### Calculated ionisation energy, band gap and mean nearest-neighbour distance for films that contain oxygen

For 8 films that contain oxygen, the ionisation energy, band gap and mean nearest-neighbour distance were calculated at the PBEsol level using the unnamed plane-wave code. The results are collected in the following table.

| crystal | crystal structure | film | ionisation energy (eV) | band gap (eV) | mean nearest-neighbour distance (Å) |
|---|---|---|---|---|---|
| In2O3(010) | Pbcn | 5.5 Å | 6.344 | 0.7 | 2.08 |
| GaBiTeO6(11-20) | P312 | 10.4 Å | 7.125 | 2.1 | 1.95 |
| ZrGeO4(010) | Cmmm | 16.7 Å | 7.164 | 1.0 | 1.94 |
| TiO2(110) | P4_2/mnm | 9.7 Å | 7.430 | 1.4 | 1.88 |
| Cu2O(311) | Pn-3m | 6.4 Å | 4.832 | 0.6 | 1.87 |
| MgVO3(010) | Cmcm | 15.2 Å | 4.453 | 0.7 | 1.82 |
| V2CuO6(100) | P-1 | 10.4 Å | 6.698 | 0.4 | 1.71 |
| CdSO4(100) | Pmn2_1 | 6.5 Å | 7.662 | 3.0 | 1.61 |

The band gap and the ionisation energy tend to rise together: where the band gap is larger, the ionisation energy is usually higher too. The trend does not hold for every pair. MgVO3(010) has the larger band gap (0.7 eV against 0.4 eV), yet its ionisation energy is lower than that of V2CuO6(100) (4.453 eV against 6.698 eV). At one end of the ionisation energy range stands CdSO4(100) with 7.662 eV. At the other end stands MgVO3(010) with 4.453 eV.